**Calculated volume per atom and minimum direct gap for crystals that contain arsenic**

We used VASP with BEEF-vdW to calculate the volume per atom and minimum direct gap of 9 crystals that contain arsenic, and the table summarizes what came out. Calculations of this kind leave open whether every crystal here can be made, and some of them exist only on paper.

| crystal | structure | volume per atom (Å³) | minimum direct gap (eV) |
|---|---|---|---|
| MgBeGe2As4 | I-4 | 23.185 | 0.56 |
| Al3InAs4 | Amm2 | 25.161 | 0.97 |
| Al5Sb2As3 | Imm2 | 26.264 | 0.97 |
| MgBeSi2As4 | I-4 | 21.850 | 1.35 |
| NaBeAs | P6_3/mmc | 19.156 | 1.49 |
| SrMg2As2 | P-3m1 | 25.747 | 1.56 |
| BaBiAsO6 | P312 | 16.217 | 1.62 |
| SrBiAsO6 | P312 | 14.970 | 1.63 |
| CaBiAsO6 | P312 | 13.830 | 1.68 |

The minimum direct gap tends to run against the volume per atom, being smaller for most crystals whose volume per atom is larger. SrMg2As2 and MgBeGe2As4 go against this tendency: with a volume per atom of 25.747 Å³, SrMg2As2 exceeds MgBeGe2As4 (23.185 Å³) in this respect, yet its minimum direct gap, 1.56 eV, is larger than that of MgBeGe2As4, 0.56 eV. Averaged over the 3 crystals that contain oxygen, the volume per atom is 15.006 Å³, whereas the remaining crystals average 23.561 Å³. Replacing one element by its heavier group neighbours raises the volume per atom at each step: CaBiAsO6 13.830 Å³, SrBiAsO6 14.970 Å³, BaBiAsO6 16.217 Å³. The largest volume per atom in the table belongs to Al5Sb2As3, at 26.264 Å³, while CaBiAsO6 has the smallest, at 13.830 Å³.